We calculated the surface energy and density of states near the Fermi level of 18 films that contain yttrium. The method was PBE, and the program was GPAW.

\begin{tabular}{lrrrr}
\hline
crystal & crystal structure & film & surface energy (J/m²) & DOS within 0.2 eV of the Fermi level (states/eV per atom) \\
\hline
YB12(001) & Fm-3m & 3.7 Å & 3.532 & 0.37 \\
YB4(100) & P4/mbm & 10.6 Å & 2.472 & 0.24 \\
YNi2Si2(100) & I4/mmm & 4.0 Å & 1.728 & 0.78 \\
YNi2Ge2(100) & I4/mmm & 8.1 Å & 1.462 & 0.71 \\
YCoCuP2(100) & I-4m2 & 5.8 Å & 1.437 & 0.74 \\
YB6(111) & Pm-3m & 11.8 Å & 1.351 & 0.10 \\
YScPb(100) & I4/mmm & 6.7 Å & 1.159 & 1.54 \\
YCu(110) & CsCl type & 14.8 Å & 1.057 & 0.77 \\
Y2ZnPt(110) & P4/mmm & 10.1 Å & 1.043 & 0.82 \\
YAu(110) & CsCl type & 5.1 Å & 0.953 & 0.96 \\
YGe(010) & Cmcm & 21.5 Å & 0.951 & 0.55 \\
YMg(110) & CsCl type & 8.1 Å & 0.949 & 1.27 \\
LiYGa4(11-20) & P-6m2 & 4.4 Å & 0.908 & 0.69 \\
YRuBi(110) & half-Heusler & 9.4 Å & 0.845 & 1.07 \\
Y2GaSn2As(010) & Amm2 & 6.6 Å & 0.759 & 0.71 \\
NaYBi(100) & I4/mmm & 6.7 Å & 0.742 & 0.77 \\
YSb(001) & rock salt & 12.4 Å & 0.531 & 0.12 \\
YBi(001) & rock salt & 15.8 Å & 0.477 & 0.14 \\
\hline
\end{tabular}

The density of states near the Fermi level does not follow the surface energy in any clear way here. Of the crystals here, 3 contain boron. For them the mean density of states near the Fermi level is 0.24 states/eV per atom, against 0.78 states/eV per atom for the others.